## Calculated band gap, effective hole mass and effective electron mass for crystals that contain selenium

Below are 11 crystals that contain selenium. Their band gap, effective hole mass and effective electron mass come from r2SCAN calculations carried out in VASP 6.6.1. A relaxation with PBE preceded these calculations and fixed the structures. Only the mean atomic mass is taken from the formula. The other values are calculated.

```
crystal     structure  band gap (eV)  hole mass (mₑ)  electron mass (mₑ)  mean atomic mass (u)
LaTa2AlSe8         C2           0.46            0.34                 1.0                    97
Li3LaSeC         P3m1           1.98            1.23                 0.8                    42
WSe3           P4/ncc           0.65            0.82                 0.7                   105
ScBiSeO2         Cmcm           1.30            0.51                 0.6                    73
Tl3Se2SN           Cm           0.45            1.26                 0.5                   117
Sn4TeSeS6          Cm           0.49            0.78                 0.4                    73
Zn5SeS4           R3m           2.00            0.43                 0.2                    53
Zn2AlCuSe4      I-42m           1.28            0.42                 0.1                    67
Mn3CdSe4         P3m1           0.85            0.30                 0.1                    74
Cd3HgSeS3          Pm           0.84            0.27                 0.1                    89
Zn4HgTeSe4       Imm2           0.80            0.21                 0.1                    91
```

A higher mean atomic mass tends to go with a smaller band gap in this table. For Cd3HgSeS3 and Sn4TeSeS6, the mean atomic mass is 89 u and 73 u, and the band gap is 0.84 eV and 0.49 eV. Here the crystal with the higher mean atomic mass has the larger band gap, against the tendency. Among these crystals, Tl3Se2SN has the smallest band gap, 0.45 eV, while that of Zn5SeS4 is largest, 2.00 eV.